## Calculated density of states near the Fermi level, formation energy and mean nearest-neighbour distance for crystals with the cubic perovskite structure

We consider 14 crystals with the cubic perovskite structure. Their density of states near the Fermi level, formation energy and mean nearest-neighbour distance were computed in VASP 6.6.1 at the r2SCAN level and are listed below.

```
crystal	DOS within 0.2 eV of the Fermi level (states/eV per atom)	formation energy (eV/atom)	mean nearest-neighbour distance (Å)
BaInH3	0.4	-0.100	2.33
CaCuH3	0.0	-0.362	1.95
CaNiH3	0.2	-0.521	1.90
CsTlCl3	0.2	-1.519	2.98
LaAuO3	0.1	-1.610	2.24
YCuO3	0.2	-2.106	2.03
RbWO3	0.2	-2.232	2.15
LaCuO3	0.2	-2.280	2.08
NaWO3	0.2	-2.283	2.10
KWO3	0.2	-2.340	2.13
ZrCdO3	0.2	-2.416	2.22
LaFeO3	0.3	-2.712	2.11
CaTaO3	0.2	-3.032	2.16
LaTiO3	0.4	-3.525	2.13
```

The mean nearest-neighbour distance spans a range from 1.90 Å for CaNiH3 to 2.98 Å for CsTlCl3. The table gives no sign of a clear link between the mean nearest-neighbour distance and the density of states near the Fermi level. In the series NaWO3 2.10 Å, KWO3 2.13 Å, RbWO3 2.15 Å, one element is replaced by the next one down its group. With each step, the mean nearest-neighbour distance increases.